We calculate the minimum optical phonon frequency and birefringence of 10 crystals that contain strontium with r2SCAN, using the unnamed plane-wave code, and collect the results below.

| crystal | min. optical phonon at Γ (cm⁻¹) | birefringence, extraordinary less ordinary index |
|---|---|---|
| Sr3Ta2O8 (R-3m) | −101.9 | 0.0333 |
| Sr2ZrTiO6 (I4/m) | −29.9 | 0.0148 |
| Sr3V2O8 (R-3m) | −67.6 | 0.0124 |
| SrO (P6_3/mmc) | 125.9 | 0.0059 |
| BaSrTe2 (R-3m) | 78.2 | 0.0058 |
| Sr2NbGaO6 (Fm-3m) | −94.8 | 0.0000 |
| BaSr3O4 (Pm-3m) | 86.6 | 0.0000 |
| SrSiO3 (cubic perovskite) | 254.6 | 0.0000 |
| Sr2SiGeN4 (I-4) | 131.5 | −0.0866 |
| SrPtTeO6 (P312) | 126.0 | −0.3926 |

The minimum optical phonon frequency ranges from −101.9 cm⁻¹ for Sr3Ta2O8 up to 254.6 cm⁻¹ for SrSiO3. Crystals with a higher minimum optical phonon frequency mostly have a lower birefringence. One exception is SrO compared with Sr2NbGaO6. Its minimum optical phonon frequency is higher (125.9 cm⁻¹ against −94.8 cm⁻¹), while its birefringence is higher (0.0059 against 0.0000). The minimum optical phonon frequency hardly separates SrO (125.9 cm⁻¹) from SrPtTeO6 (126.0 cm⁻¹), while the birefringence does: 0.0059 against -0.3926.

Read negative entries in this phonon table as imaginary frequencies. Where one appears, the structure does not hold as a stable form.